**Films that contain aluminium: mean nearest-neighbour distance, ionisation energy, electron affinity and surface energy**

For 13 films that contain aluminium I computed the mean nearest-neighbour distance, ionisation energy, electron affinity and surface energy using PBEsol as implemented in VASP. The values are collected below.

| crystal | crystal structure | film | mean nearest-neighbour distance (Å) | ionisation energy (eV) | electron affinity (eV) | surface energy (J/m²) |
|---|---|---|---|---|---|---|
| AlN(110) | rock salt | 15.7 Å | 1.980 | 4.6 | 3.348 | 3.4 |
| Al2InSb3(11-20) | P3m1 | 4.4 Å | 2.657 | 5.1 | 3.745 | 0.5 |
| AlP(10-10) | wurtzite | 6.7 Å | 2.305 | 5.8 | 4.031 | 0.8 |
| Al3Sb2As(11-20) | P3m1 | 4.2 Å | 2.517 | 5.3 | 3.792 | 0.5 |
| Al2GaInSb2P2(010) | Cm | 8.3 Å | 2.449 | 4.7 | 3.873 | 0.5 |
| Sc4AlN5(110) | C2/m | 8.8 Å | 2.029 | 3.3 | 2.606 | 2.9 |
| ScAlInN3(11-20) | P3m1 | 7.8 Å | 2.066 | 4.1 | 3.812 | 2.3 |
| Al5AsP2N2(11-20) | R3m | 3.6 Å | 2.084 | 5.5 | 3.650 | 0.3 |
| Al3GaInP5(11-20) | R3m | 3.9 Å | 2.315 | 5.8 | 3.817 | 0.7 |
| InAlN2(010) | Pna2_1 | 6.6 Å | 1.898 | 5.6 | 4.301 | 1.9 |
| Al2GaSb3(100) | Imm2 | 4.4 Å | 2.615 | 5.0 | 3.768 | 0.5 |
| ScAlGaN3(110) | I4mm | 6.5 Å | 2.029 | 4.2 | 2.704 | 1.1 |
| AlGa2Sb2P(11-20) | P3m1 | 6.3 Å | 2.504 | 5.0 | 4.910 | 0.6 |

Where the mean nearest-neighbour distance is larger, the surface energy tends to be lower, with some exceptions. An exception I find is AlGa2Sb2P(11-20), whose mean nearest-neighbour distance (2.504 Å) is larger than that of Al5AsP2N2(11-20) (2.084 Å) while its surface energy (0.6 J/m²) is higher than that of Al5AsP2N2(11-20) (0.3 J/m²). I note that ScAlInN3(11-20) and Al5AsP2N2(11-20) share nearly the same mean nearest-neighbour distance (2.066 Å, 2.084 Å) but differ clearly in surface energy (2.3 J/m², 0.3 J/m²).